This table lists the estimated Vickers hardness, longitudinal speed of sound and minimum optical phonon frequency of 18 crystals that contain phosphorus. We calculate all values with GFN1-xTB in tblite.

| crystal | estimated Vickers hardness (GPa) | longitudinal speed of sound (km/s) | min. optical phonon at Γ (cm⁻¹) |
|---|---|---|---|
| In8As5P3 (P2) | 3 | 3.939 | 25.24 |
| Al7SbAs2P4 (Cm) | 5 | 5.947 | 25.58 |
| Ga6SbAs2P3 (P3m1) | 4 | 4.739 | 26.69 |
| Al4SbP3 (Amm2) | 5 | 6.141 | 28.00 |
| GaIn4AsP4 (Imm2) | 4 | 4.601 | 30.50 |
| In7AsP6 (Cm) | 3 | 4.522 | 35.02 |
| Al6As5P (P3m1) | 4 | 5.437 | 36.59 |
| AlGa3SbP3 (Pmm2) | 5 | 5.197 | 40.31 |
| Al7InAs3P5 (Cm) | 5 | 5.789 | 43.95 |
| Al4As3P (Cm) | 5 | 5.555 | 48.21 |
| Al3BAsP3 (Pmm2) | 6 | 6.905 | 53.19 |
| Al4As3P (I-42m) | 5 | 5.586 | 67.48 |
| Al2AsP (P2_13) | 5 | 5.805 | 73.71 |
| Al3Ga3AsP5 (P1) | 5 | 5.829 | 85.26 |
| Al3AsP2 (Imm2) | 5 | 6.438 | 88.17 |
| AlB5P6 (Cm) | 14 | 9.733 | 154.20 |
| B2AsP (P-4m2) | 20 | 8.872 | 218.73 |
| B4AsP3 (I-42m) | 20 | 9.689 | 228.08 |

The table's highest longitudinal speed of sound belongs to AlB5P6 (9.733 km/s), its lowest to In8As5P3 (3.939 km/s). Crystals with a higher longitudinal speed of sound mostly have a higher estimated Vickers hardness as well. AlB5P6 breaks the pattern relative to B2AsP. Its longitudinal speed of sound is higher (9.733 km/s against 8.872 km/s), while its estimated Vickers hardness is lower (14 GPa against 20 GPa).